### Surface energy and electron affinity for a set of films that contain antimony

Below are the surface energy and electron affinity of 11 films that contain antimony, all calculated in VASP at the PBE level.

| crystal | crystal structure | film | surface energy (J/m²) | electron affinity (eV) |
|---|---|---|---|---|
| Al2SbP(11-20) | R3m | 6.2 Å | 0.61 | 5.01 |
| AlGaInBSb4(010) | Cm | 6.4 Å | 0.34 | 4.76 |
| Al2GaSb3(11-20) | P3m1 | 6.6 Å | 0.53 | 4.73 |
| Ga2SbAs(11-20) | R3m | 10.6 Å | 0.45 | 4.22 |
| ScSb3Te2Se(11-20) | R3m | 8.3 Å | −0.14 | 4.19 |
| AlInSbAs(11-20) | R3m | 8.8 Å | 0.48 | 3.99 |
| AlGaSbP(11-20) | P3m1 | 4.1 Å | 0.35 | 3.82 |
| BiSb3Te4Se2(010) | Cm | 4.2 Å | 0.14 | 3.57 |
| BaSrPt2Sb6(110) | Amm2 | 5.3 Å | 0.21 | 3.55 |
| Li3Sb(110) | Fm-3m | 13.9 Å | 0.53 | 2.83 |
| Sr4Sb2O(100) | I4/mmm | 5.0 Å | 0.56 | 2.28 |

Here surface energy and electron affinity vary without a clear connection.